This section reports the densities of states near the Fermi level of 13 crystals that contain silicon. The values were calculated with CP2K, using rev-vdW-DF2. The geometries were taken from an earlier relaxation with r2SCAN. Unlike the other columns, the mean atomic mass is obtained directly from the composition.

\begin{tabular}{lrr}
\hline
crystal & mean atomic mass (u) & DOS within 0.2 eV of the Fermi level (states/eV per atom) \\
\hline
Ti3MoSi2 (P-3m1) & 49.29 & 0.73 \\
Si5Ge4C (R3m) & 44.30 & 0.05 \\
NbRu3Si2 (P4/mmm) & 75.38 & 0.55 \\
ZrTiWSi6 (P2) & 54.60 & 0.25 \\
ZrTi2VSi4 (Pmm2) & 43.78 & 0.57 \\
Ta3SiC4 (P-43m) & 77.37 & 0.55 \\
ZrTi2MoSi4 (Pmm2) & 49.41 & 0.59 \\
LaAlSi2 (P-3m1) & 55.52 & 0.29 \\
Si3Ge2C (P3m1) & 40.25 & 0.12 \\
Zr2TiWSi4 (Pm) & 65.81 & 0.53 \\
Ru3MoSi2 (P4/mmm) & 75.89 & 0.40 \\
HfW2MoSi5 (Cm) & 86.95 & 0.07 \\
ZrSi3Ge2C2 (Cmm2) & 43.10 & 0.23 \\
\hline
\end{tabular}

Of the crystals listed, Ti3MoSi2 has the highest density of states near the Fermi level, 0.73 states/eV per atom, and Si5Ge4C has the lowest density of states near the Fermi level, 0.05 states/eV per atom. No clear relation between density of states near the Fermi level and mean atomic mass is apparent in this table. The mean density of states near the Fermi level is 0.13 states/eV per atom among the 3 crystals that contain germanium and 0.45 states/eV per atom among those that do not.

No statement on the synthesis of these crystals is implied by the calculations, and a number of them are hypothetical.